**Volume per atom and density of crystals of space group P3m1**

Calculations with EAM in LAMMPS give the volume per atom and density of the 14 crystals of space group P3m1 shown in the table. The mean atomic mass column is derived from the formula of each crystal, not calculated.

```
crystal	volume per atom (Å³)	density (g/cm³)	mean atomic mass (u)
AlNi	12.549	5.669	43
Fe3Co10Ni	11.164	8.665	58
CoCu	11.509	8.836	61
Co7Cu3	11.329	8.841	60
Co3Ni4Cu	11.143	8.851	59
Fe3Co10Pd	11.519	8.889	62
CoNiCu	11.260	8.906	60
CoNiAg	13.403	9.312	75
Fe3Co10Pt	11.443	9.867	68
Fe2Co7Pt	11.549	10.342	72
CoPd	13.165	10.428	83
TiTaMo	17.109	10.507	108
Ni2CuPt	11.895	13.123	94
AgAu	16.994	14.893	152
```

In general, the larger the volume per atom, the higher the mean atomic mass, although the trend is not strict. Compare AlNi and Fe3Co10Pt: the volume per atom is 12.549 Å³ for AlNi and 11.443 Å³ for Fe3Co10Pt, so AlNi has the larger volume per atom. Its mean atomic mass, however, is lower: 43 u against 68 u.